### Formation energy and net spin moment per atom of crystals of four elements

For 9 crystals of four elements, formation energy and net spin moment per atom as calculated with AM05 using VASP.

```
crystal      structure  formation energy (eV/atom)  net moment per atom (μB)
MnNiAgGe         F-43m                       0.109                     1.000
K2FeCuH6        P4/mmm                       0.070                     0.168
MnAgPtGe         F-43m                      -0.047                     1.026
MnFeNi5Pd       P4/mmm                      -0.065                     1.198
MnFe2CoPt2      P4/mmm                      -0.128                     1.961
TaNbCoRu5         Pmm2                      -0.156                     0.000
Mn2CoIrGe2       P-6m2                      -0.185                     1.024
Mn2NiPd3Ge3       Amm2                      -0.311                     0.737
MnNi2Pd3Ge3       Amm2                      -0.351                     0.425
```

The highest formation energy belongs to MnNiAgGe at 0.109 eV/atom, the lowest formation energy to MnNi2Pd3Ge3 at -0.351 eV/atom. No clear link between net spin moment per atom and formation energy appears here. Crystals that contain palladium (3 of them) average -0.242 eV/atom in formation energy, against -0.056 eV/atom for the others. The calculations leave open whether every crystal here can be made. Some are known only on paper.